## Values of band gaps for a set of crystals of space group Pm

We computed band gaps with WC in ABINIT 10.8.3 for 10 crystals of space group Pm, and the table gives the results. The structures used here were not relaxed with the same method. They had been relaxed with PBEsol first. Do not count the mean atomic mass among the results. You can work it out from the formula.

\begin{tabular}{lrr}
\hline
crystal & band gap (eV) & mean atomic mass (u) \\
\hline
Cd3HgTe2Se2 & 0.00 & 118.87 \\
Hf3TaSi3Ge & 0.00 & 109.16 \\
ZnCd3Te2Se2 & 0.31 & 101.97 \\
AlGa3SbAs2P & 0.37 & 67.34 \\
Ti3TaSi3Ge & 0.00 & 60.18 \\
Mg4Te2SeS & 1.76 & 57.93 \\
AlGa3As2P2 & 1.18 & 55.99 \\
MgZn3O4 & 1.29 & 35.56 \\
ScAl2GaN4 & 3.00 & 28.08 \\
Si8GeSnC10 & 0.98 & 26.81 \\
\hline
\end{tabular}

In this table, 3 crystals contain gallium. Their mean band gap is 1.52 eV. The remaining crystals average 0.62 eV. The mean atomic mass and the band gap tend to move in opposite directions in this table. A crystal with a higher mean atomic mass will most often have a smaller band gap. A few may break the pattern. Not every pair follows the trend. For Mg4Te2SeS the mean atomic mass is 57.93 u and the band gap is 1.76 eV. For Si8GeSnC10 they are 26.81 u and 0.98 eV. So Mg4Te2SeS has the higher mean atomic mass, but its band gap is larger.